# Effective electron mass, band gap and mean nearest-neighbour distance for crystals of space group P4/mmm

This table lists effective electron mass, band gap and mean nearest-neighbour distance for 9 crystals of space group P4/mmm. All values were calculated with LDA in VASP 6.6.1.

| crystal | electron mass (mₑ) | band gap (eV) | mean nearest-neighbour distance (Å) |
|---|---|---|---|
| Ca2ZrHfO6 | 0.49 | 3.386 | 2.19 |
| MgZnO2 | 0.25 | 1.759 | 2.10 |
| LaLuAl2O6 | 0.49 | 3.160 | 1.98 |
| Sr2ZrHfO6 | 0.47 | 3.446 | 2.21 |
| Mg2ZrHfO6 | 0.24 | 0.721 | 2.17 |
| HfTiGe2O6 | 0.26 | 1.264 | 2.08 |
| Sr2TiPbO6 | 0.22 | 0.650 | 2.13 |
| KLaZr2O6 | 0.55 | 2.999 | 2.20 |
| BaSrHfSnO6 | 0.36 | 2.289 | 2.20 |

The effective electron masses mostly follow the band gaps. A crystal with a larger band gap usually has a larger effective electron mass. Sr2ZrHfO6 and KLaZr2O6 run against this tendency. The band gap of Sr2ZrHfO6 is larger, at 3.446 eV against 2.999 eV. Yet its effective electron mass is smaller, at 0.47 mₑ against 0.55 mₑ. The effective electron mass ranges from 0.22 mₑ for Sr2TiPbO6 to 0.55 mₑ for KLaZr2O6. In Mg2ZrHfO6 0.24 mₑ, Ca2ZrHfO6 0.49 mₑ, Sr2ZrHfO6 0.47 mₑ, one element goes down its group of the periodic table. The effective electron mass rises and falls along the series. The mean effective electron mass is 0.44 mₑ for the 4 crystals that contain zirconium. For the remaining crystals it is 0.32 mₑ.